This table holds calculated maximum shift of a host atom, maximum gap near the Fermi level, defect formation energy and outward shift of the neighbours for 9 point defects in crystals that contain nitrogen. The method is LDA, and the program is VASP 6.6.1.

```
crystal    crystal structure                                               defect  max. shift of a host atom (Å)  max. gap near the Fermi level (eV)  defect formation energy (eV)  mean outward shift of neighbours (Å)
TiSiN2O                 P2_1  N vacancy (next to 1 Si and 2 Ti), cell of 29 atoms                          0.244                               1.733                         4.439                                −0.128
ScAlInN3                P3m1                         Sc vacancy, cell of 23 atoms                          0.124                               1.875                         9.238                                 0.107
Al7GaN8                   Cm            N vacancy (site 8 of 8), cell of 31 atoms                          0.082                               2.478                         6.267                                −0.040
GaAl3N4                P-43m                         Al vacancy, cell of 31 atoms                          0.208                               2.707                        10.037                                 0.208
Ga7InN8                 P3m1            N vacancy (site 3 of 8), cell of 47 atoms                          0.117                               0.984                         4.247                                −0.058
Si9Ge3N16                 P1           N vacancy (site 7 of 16), cell of 27 atoms                          0.145                               1.688                         5.030                                −0.090
Si2GeN4               P2_1/m            N vacancy (site 4 of 4), cell of 27 atoms                          0.225                               1.284                         5.740                                −0.104
YScInN3                 P3m1                          Y vacancy, cell of 23 atoms                          0.164                               1.465                         8.922                                 0.136
SiGeN2O                   Cc                  Si-on-Ge antisite, cell of 30 atoms                          0.178                               3.975                        −2.781                                −0.095
```

The outward shift of the neighbours is mostly larger where the defect formation energy is higher. Against this tendency, the defect formation energy of the N vacancy in Si2GeN4 exceeds that of the N vacancy in Ga7InN8 (5.740 eV against 4.247 eV), while its outward shift of the neighbours is smaller: −0.104 Å against −0.058 Å. The tendency also fails for the N vacancy in TiSiN2O and the Si-on-Ge antisite in SiGeN2O. Although the defect formation energy of the N vacancy in TiSiN2O is higher (4.439 eV against −2.781 eV), its outward shift of the neighbours is smaller (−0.128 Å against −0.095 Å).

Defect energies are for neutral defects, with atoms exchanged with the pure elements.